We look at 13 point defects in crystals that contain oxygen. The table gives their maximum atomic spin moment, distance to the site's neighbours and maximum gap near the Fermi level. The values were calculated in the unnamed plane-wave code with PBEsol.

| crystal | crystal structure | defect | max. spin moment of an atom (μB) | mean distance to neighbours (Å) | max. gap near the Fermi level (eV) |
|---|---|---|---|---|---|
| MgO2 | Pa-3 | Na-doped, cell of 48 atoms | 0.1 | 2.26 | 3.8 |
| CdSiSnO5 | C2/c | Al-doped, cell of 32 atoms | 0.1 | 1.76 | 2.3 |
| HfTiO4 | P2_1 | 12.5% Nb | 0.1 | 2.05 | 2.7 |
| SiGeO4 | C222_1 | In-doped, cell of 24 atoms | 0.2 | 2.03 | 3.7 |
| PbTiO3 | P4mm | As-doped, cell of 40 atoms | 0.2 | 1.93 | 0.8 |
| Y2O3 | Ia-3 | Pb-doped, cell of 40 atoms | 0.2 | 2.36 | 2.8 |
| YAlO3 | Pnma | Pb-doped, cell of 40 atoms | 0.2 | 2.22 | 2.5 |
| HfO2 | P2_1/c | 12.5% Cd | 0.4 | 2.28 | 4.0 |
| CaMo2PbO8 | I-4 | 12.5% Cl | 0.4 | 2.42 | 2.1 |
| ZrO2 | Pca2_1 | 12.5% Ca | 0.4 | 2.35 | 3.6 |
| YCd2BiBr2O4 | Pm | 12.5% S | 0.4 | 2.51 | 2.4 |
| ZrSiO4 | I4_1/a | 12.5% N | 0.5 | 1.74 | 2.7 |
| GeO2 | P4_12_12 | N-doped, cell of 24 atoms | 0.6 | 1.84 | 1.9 |

There is no clear connection between the maximum gap near the Fermi level and the distance to the site's neighbours in these data. YCd2BiBr2O4 with 12.5% S has the largest distance to the site's neighbours in the table, 2.51 Å. The smallest distance to the site's neighbours belongs to ZrSiO4 with 12.5% N, with 1.74 Å. The mean distance to the site's neighbours is 1.84 Å for the 3 crystals that contain silicon. For the others it is 2.22 Å.